The table holds volume per atom and density for 17 crystals of space group P6/mmm. The values come from LDA calculations run in the unnamed code. The formula alone determines the mean atomic mass given in the table.

| crystal | volume per atom (Å³) | density (g/cm³) | mean atomic mass (u) |
|---|---|---|---|
| Au | 16.91 | 19.3 | 197.0 |
| Cu | 11.08 | 9.5 | 63.5 |
| MgB2 | 9.20 | 2.8 | 15.3 |
| Mn | 10.11 | 9.0 | 54.9 |
| Ti | 15.85 | 5.0 | 47.9 |
| RhPb | 20.07 | 12.8 | 155.1 |
| Pd | 14.47 | 12.2 | 106.4 |
| Ni | 10.23 | 9.5 | 58.7 |
| LaGa2 | 22.40 | 6.9 | 92.8 |
| Se | 19.41 | 6.8 | 79.0 |
| V | 12.73 | 6.6 | 50.9 |
| CoSn | 15.93 | 9.3 | 88.8 |
| Li2Pd | 12.89 | 5.2 | 40.1 |
| Re | 14.56 | 21.2 | 186.2 |
| ZrB2 | 9.89 | 6.3 | 37.6 |
| Pt | 15.11 | 21.4 | 195.1 |
| In | 24.97 | 7.6 | 114.8 |

Crystals with a higher density mostly have a higher mean atomic mass as well. Ni and LaGa2 do not fit. The density is higher for Ni (9.5 g/cm³ against 6.9 g/cm³), while the mean atomic mass of Ni is lower (58.7 u against 92.8 u). Although the atoms of LaGa2 are heavier, it is less dense than Ni, since each atom occupies more volume, 22.40 Å³ against 10.23 Å³.